The table lists the density, mean nearest-neighbour distance and formation energy of 9 crystals that contain gallium, calculated with PBEsol in VASP. Such calculations give no indication of whether every crystal here can be made. Some are hypothetical.

```
crystal            density (g/cm³)  mean nearest-neighbour distance (Å)  formation energy (eV/atom)
GaIn2 (Cmmm)                   7.2                                3.107                       0.036
GaIn2Sb3 (Cc)                  5.7                                2.708                      −0.084
Ga5InSb6 (P3m1)                5.6                                2.658                      −0.099
Ga2In4Sb3As3 (Cm)              5.6                                2.625                      −0.123
Ga4As2PN (P-42m)               5.2                                2.184                      −0.223
Ga2In3As5 (C2)                 5.5                                2.510                      −0.236
Ga2CdGeN4 (I-4)                6.5                                1.943                      −0.299
ScAlGaIn3N6 (Cm)               5.8                                1.999                      −0.594
AlGaRh2 (Heusler)              9.5                                2.582                      −0.896
```

In most cases the formation energy is higher where the mean nearest-neighbour distance is larger. AlGaRh2 deviates from this trend: its mean nearest-neighbour distance (2.582 Å) exceeds that of Ga4As2PN (2.184 Å), yet its formation energy (−0.896 eV/atom) is lower than that of Ga4As2PN (−0.223 eV/atom). GaIn2 has the largest mean nearest-neighbour distance in the table (3.107 Å), and Ga2CdGeN4 has the smallest mean nearest-neighbour distance (1.943 Å).